To get a feel for how such data can be read, we start from a table of 11 crystals that contain aluminium. Their elastic constant C44, elastic constant C12 and shear modulus were calculated with PET-OMAD-S in UPET.

```
crystal,structure,C44 (GPa),C12 (GPa),shear modulus (GPa)
AlPO4,I-4,19.0,-25.90,22.25
Zr3Al,Pm-3n,27.9,51.88,38.57
Al3Cu,Cu3Au type,30.0,57.70,33.77
AlIn2SbAs2,I-4m2,30.8,26.29,23.17
Al2InAs2P,I-4m2,41.1,32.72,31.56
NbAlAgRu,F-43m,41.8,173.65,16.35
La2Al6AgAu,P4mm,47.6,57.06,39.43
Al4AsP3,P-43m,53.1,60.58,40.51
Al5AsP4,I-4m2,53.9,35.03,41.18
LiAlSi,half-Heusler,55.7,37.14,50.93
NbAlIr2,P4/mmm,137.7,121.94,116.59
```

Of all the crystals listed, NbAlIr2 has the highest shear modulus (116.59 GPa) and NbAlAgRu the lowest (16.35 GPa). As a rule of thumb for this table, a higher elastic constant C44 mostly comes with a higher shear modulus, even if not every pair of crystals follows it. We should not expect the rule to hold for every pair. For NbAlAgRu and Zr3Al, the elastic constant C44 values are 41.8 GPa and 27.9 GPa, so NbAlAgRu has the higher one, but the shear modulus values are 16.35 GPa and 38.57 GPa, and the shear modulus of NbAlAgRu is lower.